The following table collects the Young's modulus, transverse speed of sound and formation energy for 13 crystals that contain titanium. Every entry comes from a calculation with PET-OMat-S in UPET.

```
crystal,Young's modulus (GPa),transverse speed of sound (km/s),formation energy (eV/atom)
Ti6CrGeC4 (P-6m2),265.3,4.48,-0.69
Ti4Ni4Si3Ge (Pm),214.6,3.73,-0.78
ZrHf2TiC2N2 (P3m1),327.3,3.67,-1.22
Hf2Ti5IrSi8 (Pm),203.8,3.41,-0.69
ZrHfTiAlN (Amm2),211.6,3.40,-0.99
TiTaAl8Co2 (Imm2),142.5,3.20,-0.23
Ti2AlW (P4/mmm),181.0,3.00,-0.28
TiVGe2 (Immm),109.2,2.47,-0.29
TiNbCu2 (Pmmm),109.4,2.30,0.02
TiPtGe2 (Pmc2_1),106.2,2.04,-0.46
SrTiMnSe4 (Imma),49.0,2.02,-1.02
TiNb2Mo3 (P4/mmm),72.0,1.70,-0.07
Ti2Ni (antifluorite),30.6,1.43,0.05
```

As a rule, transverse speed of sound and Young's modulus move together in this table. A higher transverse speed of sound tends to come with a higher Young's modulus, though not in every case. A departure from this is found for Ti6CrGeC4 and ZrHf2TiC2N2. Although the transverse speed of sound of Ti6CrGeC4 is higher (4.48 km/s versus 3.67 km/s), its Young's modulus is lower (265.3 GPa versus 327.3 GPa). If we pick out the 3 crystals that contain hafnium, their mean transverse speed of sound is 3.49 km/s, compared with 2.64 km/s for the remaining ones.